This table holds calculated values of mean nearest-neighbour distance and density for 14 crystals that contain hafnium. The calculations used PBEsol and were run in VASP. The mean atomic mass listed here is derived from the formula rather than calculated.

```
crystal,mean atomic mass (u),mean nearest-neighbour distance (Å),density (g/cm³)
Hf2MoN3 (I4/mmm),82.5,2.1620,12.549
HfTiZn2Cu4Se8 (C2),77.7,2.4065,5.877
Hf2VN3 (P-3m1),75.0,2.1710,11.953
Zr3Hf3CN5 (P2/m),74.3,2.2522,10.519
Hf2Nb3N5 (R-3m),70.6,2.2049,10.832
HfCo6Si3Ge3 (P-6m2),64.2,2.3685,8.775
Hf3Ge3N8 (Imm2),61.8,1.9641,8.662
Ba4Zr2HfSnO12 (P4/mmm),61.0,2.2488,7.006
SrCaHf2O6 (I-42m),58.1,2.1516,7.386
Zr2HfSiN4 (Pmm2),55.6,2.1117,8.495
HfTi2WO8 (C2/m),48.8,1.9725,7.310
ZrHfTi4N6 (Cm),45.4,2.0991,7.428
HfSi2N4 (Cc),41.5,1.7612,6.513
HfSi2O6 (C222),36.7,1.6567,3.599
```

No crystal in the table exceeds the mean nearest-neighbour distance of HfTiZn2Cu4Se8, and none falls below that of HfSi2O6. The table shows a tendency for the mean atomic mass to rise along with the mean nearest-neighbour distance. An exception appears between HfCo6Si3Ge3 (mean nearest-neighbour distance 2.3685 Å, mean atomic mass 64.2 u) and Hf2MoN3 (mean nearest-neighbour distance 2.1620 Å, mean atomic mass 82.5 u). The mean nearest-neighbour distance is larger for HfCo6Si3Ge3, but its mean atomic mass is lower.